### Density and Debye temperature of crystals that contain sulfur

The density and Debye temperature given here for 9 crystals that contain sulfur are calculated values (PET-OMat-S+D3(BJ), UPET 0.3.1).

| crystal | density (g/cm³) | elastic Debye temperature (K) |
|---|---|---|
| Cd5SnSeS5 (Cm) | 4.92 | 180.39 |
| Cd2TeS (P3m1) | 5.36 | 160.78 |
| Cd2TeS (P-4m2) | 5.37 | 170.22 |
| Sr4SeS3 (Pm-3m) | 3.94 | 316.33 |
| CdS (zinc blende) | 4.76 | 216.10 |
| YAgTeS (Pmm2) | 6.03 | 238.52 |
| MgZn2Cd3S6 (P3m1) | 4.17 | 260.27 |
| MgS (wurtzite) | 2.10 | 333.29 |
| YPS4 (I-4) | 3.08 | 273.35 |

The density tends to decrease as the Debye temperature increases: crystals whose Debye temperature is higher mostly have a lower density. An exception is YAgTeS: its Debye temperature is higher than that of Cd5SnSeS5 (238.52 K against 180.39 K), yet its density is higher (6.03 g/cm³ against 4.92 g/cm³). For the 3 crystals that contain tellurium, the mean density is 5.59 g/cm³. For the remaining crystals it is 3.83 g/cm³. The highest density in the table is found for YAgTeS, with 6.03 g/cm³. The lowest density is that of MgS, with 2.10 g/cm³.

The calculations give no information on the synthesizability of all of these crystals. Several exist only as computed structures.